This table holds calculated maximum zone-centre phonon frequency without LO shift and volume per atom for 16 crystals that contain potassium. The method is PET-MAD-S 1.6, the program UPET.

| crystal | structure | max. phonon at Γ, no LO shift (cm⁻¹) | volume per atom (Å³) |
|---|---|---|---|
| KScF4 | I-4m2 | 581.35 | 16.1 |
| KAgGeS3 | P2_1 | 419.26 | 25.5 |
| K2HgCl2F2 | I4/mmm | 418.13 | 27.4 |
| K6NbPSe8 | R3 | 414.22 | 31.9 |
| KBiO2 | R-3m | 408.47 | 17.4 |
| KCuS2 | Cmcm | 396.74 | 29.2 |
| K2CuBiF6 | P4/mmm | 366.59 | 17.9 |
| KAu3S2 | C2/m | 365.75 | 26.7 |
| K2Mg2SbP | P3m1 | 314.66 | 34.8 |
| K2Ge2SbP | P3m1 | 299.38 | 28.6 |
| KScTe2 | R-3m | 247.30 | 32.5 |
| KF | rock salt | 202.74 | 18.8 |
| KIn3Sb2Te2 | P-4m2 | 186.43 | 39.5 |
| K2GeSnI6 | Pm | 167.20 | 43.4 |
| K3Sb | P6_3/mmc | 135.45 | 43.2 |
| KSnI3 | cubic perovskite | 63.26 | 47.4 |

- Crystals with a larger volume per atom mostly have a lower maximum zone-centre phonon frequency without LO shift.
- One exception is K6NbPSe8. Its volume per atom is larger than that of KF, 31.9 Å³ against 18.8 Å³, but its maximum zone-centre phonon frequency without LO shift is higher, 414.22 cm⁻¹ against 202.74 cm⁻¹.
- The 4 crystals that contain fluorine have a mean volume per atom of 20.1 Å³, the others one of 33.3 Å³.
- The volume per atom ranges from 16.1 Å³ for KScF4 to 47.4 Å³ for KSnI3.